For 6 crystals of space group R32 that contain tin, the volume per atom, lattice parameter c and density of states near the Fermi level were calculated with r2SCAN, using the unnamed plane-wave code. The results are collected in the table that follows. Unlike the other columns, the mean atomic mass was not calculated but derived from each formula.

```
crystal  volume per atom (Å³)  c (Å)  DOS within 0.2 eV of the Fermi level (states/eV per atom)  mean atomic mass (u)
Au5Sn                  18.386  14.52                                                       0.26                 183.9
Cu5Sn                  13.135  12.94                                                       0.27                  72.7
Ag5Sn                  18.231  14.47                                                       0.27                 109.7
In5Sn                  26.637  16.09                                                       0.48                 115.5
Pd5Sn                  15.633  13.88                                                       0.58                 108.5
Ni5Sn                  11.856  12.60                                                       1.26                  68.7
```

The spread in density of states near the Fermi level is bounded by Au5Sn, at 0.26 states/eV per atom, and Ni5Sn, at 1.26 states/eV per atom. Broadly speaking, density of states near the Fermi level and mean atomic mass move in opposite directions in this table. The trend fails for In5Sn against Cu5Sn: In5Sn leads in density of states near the Fermi level (0.48 states/eV per atom against 0.27 states/eV per atom), but its mean atomic mass is higher (115.5 u against 72.7 u).